Calculations with PBEsol in the unnamed plane-wave code yield the maximum shift of a host atom, density of states near the Fermi level, defect formation energy and outward shift of the neighbours of the 14 point defects in crystals that contain thorium in the table.

\begin{tabular}{lrrrrrr}
\hline
crystal & crystal structure & defect & max. shift of a host atom (Å) & DOS within 0.4 eV of the Fermi level (states/eV per atom) & defect formation energy (eV) & mean outward shift of neighbours (Å) \\
\hline
Th3LaZn2 & Fmm2 & La vacancy, cell of 23 atoms & 0.350 & 1.2 & 2.506 & 0.0 \\
ThRu2 & I4\_1/amd & Ru-on-Th antisite, +1\% biaxial strain in the (001) plane, cell of 24 atoms & 0.218 & 1.2 & 3.010 & -0.1 \\
Th2Cu & I4/mcm & Cu-on-Th antisite, cell of 24 atoms & 0.231 & 1.2 & 1.840 & -0.1 \\
Th2Ga & I4/mcm & Th vacancy, cell of 23 atoms & 0.434 & 1.1 & 2.978 & 0.0 \\
ThGaRh & P-62m & Th-on-Rh antisite (next to 6 Ga and 3 Th), cell of 27 atoms & 0.299 & 0.6 & 4.119 & 0.2 \\
ThPt2 & cubic Laves & Th vacancy, cell of 23 atoms & 0.545 & 0.6 & -2.585 & -0.1 \\
ThRu2Ge2 & I4/mmm & Ru vacancy, cell of 24 atoms & 0.243 & 0.6 & 1.397 & -0.2 \\
ThCu2H2 & P6/mmm & H vacancy, cell of 29 atoms & 0.055 & 0.5 & 0.539 & 0.1 \\
ThPt2Si2 & Immm & Pt vacancy, −1.2\% biaxial strain in the (100) plane, cell of 24 atoms & 0.121 & 0.5 & 1.517 & -0.1 \\
ThSbTe & P4/nmm & Te-on-Th antisite, cell of 24 atoms & 0.102 & 0.5 & 3.446 & 0.0 \\
ThLuAl6 & P-6m2 & Al vacancy (12-fold site), cell of 23 atoms & 0.050 & 0.4 & 1.771 & 0.0 \\
ThSc3As4 & Pm-3m & As vacancy (next to 4 Sc and 2 Th), cell of 31 atoms & 0.124 & 0.4 & 3.224 & 0.0 \\
ThAl8Pd4 & I4/mmm & Al vacancy (10-fold site), cell of 25 atoms & 0.151 & 0.4 & 1.719 & -0.1 \\
Th2SbN2 & I4/mmm & Sb vacancy, −2\% biaxial strain in the (001) plane, cell of 24 atoms & 0.109 & 0.2 & 1.270 & 0.0 \\
\hline
\end{tabular}

No crystal in the table exceeds the maximum shift of a host atom of the Th vacancy in ThPt2 (0.545 Å), and none falls below that of the Al vacancy in ThLuAl6 (0.050 Å). The density of states near the Fermi level and the maximum shift of a host atom tend to increase together across the table.

The tendency does not hold for the Ru-on-Th antisite in ThRu2 and the Th vacancy in ThPt2: the density of states near the Fermi level of the Ru-on-Th antisite in ThRu2 is higher (1.2 states/eV per atom against 0.6 states/eV per atom), but its maximum shift of a host atom, 0.218 Å, is smaller than that of the Th vacancy in ThPt2, 0.545 Å. Also contrary to the tendency, the H vacancy in ThCu2H2 has a higher density of states near the Fermi level than the As vacancy in ThSc3As4, 0.5 states/eV per atom compared with 0.4 states/eV per atom, while its maximum shift of a host atom, at 0.055 Å, is smaller than the 0.124 Å found for the As vacancy in ThSc3As4.

All defects are taken as neutral, with energies for atoms exchanged with the pure elements.